Listed below are the band gaps of 14 crystals of three elements. The numbers come from calculations with GLLB-SC as the method and GPAW as the code. Structural relaxation was not part of these runs. It had been done before, with HSE06. Mean atomic masses were worked out from the formulas and do not depend on the method of calculation.

| crystal | structure | mean atomic mass (u) | band gap (eV) |
|---|---|---|---|
| Si6Ge5C | P31m | 45.31 | 0.4 |
| HfTiSe4 | Pc | 90.37 | 0.7 |
| Sr3SiO | Imma | 61.39 | 1.0 |
| MgSiAs2 | I-42d | 50.56 | 2.2 |
| BaCu2O2 | I4_1/amd | 59.28 | 3.5 |
| BiVO4 | I4_1/amd | 53.99 | 3.9 |
| Ca3Mg5C16 | Fmmm | 18.08 | 4.0 |
| CaTiO3 | I4/mcm | 27.19 | 4.4 |
| BaTiO3 | Amm2 | 46.64 | 4.5 |
| BaTiO3 | R3m | 46.64 | 4.6 |
| Ga2B3N5 | Cm | 24.19 | 4.9 |
| Ba2SnO4 | I4/mmm | 65.34 | 5.3 |
| SrWO4 | I4_1/a | 55.91 | 7.0 |
| BaSnF6 | R-3m | 46.25 | 9.4 |

For this set of crystals, knowing the mean atomic mass says little about the band gap. Of all crystals in the table, BaSnF6 has the largest band gap, at 9.4 eV, and Si6Ge5C the smallest, at 0.4 eV. BaTiO3 (Amm2) and BaSnF6 sit almost level in mean atomic mass (46.64 u and 46.25 u), while their band gap values, 4.5 eV and 9.4 eV, are well apart. For the 3 crystals that contain silicon, the band gap averages 1.2 eV. The others average 4.7 eV.